Using PET-OMat-S in UPET 0.3.1, we calculated the mean nearest-neighbour distances of 18 crystals of the Cu3Au type, and the results are listed below. For mean atomic mass, the formula is all that is needed, so this column is not a calculated property.

```
crystal	mean nearest-neighbour distance (Å)	mean atomic mass (u)
Ni3Sn	2.63	73.7
Ag3Ir	2.87	129.0
Co3Mo	2.53	68.2
CaPb3	3.51	165.4
Zr3Hf	3.19	113.0
AgAs3	3.02	83.2
ZrHg3	3.15	173.2
V3Ag	2.74	65.2
NbRh3	2.76	100.4
Ru3Mo	2.72	99.8
La3Ga	3.49	121.6
NiPd3	2.72	94.5
CaHg3	3.33	160.5
TiAg3	2.94	92.9
VRu3	2.69	88.5
InPt3	2.86	175.0
CaBi3	3.53	166.8
GaAu3	2.93	165.2
```

There is a general tendency for the mean atomic mass to be higher in crystals whose mean nearest-neighbour distance is larger. Counterexample: La3Ga, mean nearest-neighbour distance 3.49 Å, mean atomic mass 121.6 u, against InPt3, mean nearest-neighbour distance 2.86 Å, mean atomic mass 175.0 u. The mean nearest-neighbour distance is larger for La3Ga, the mean atomic mass lower. The mean nearest-neighbour distance of Ag3Ir is 2.87 Å, almost the same as the 2.86 Å of InPt3. Their mean atomic mass values are clearly apart, though, at 129.0 u and 175.0 u.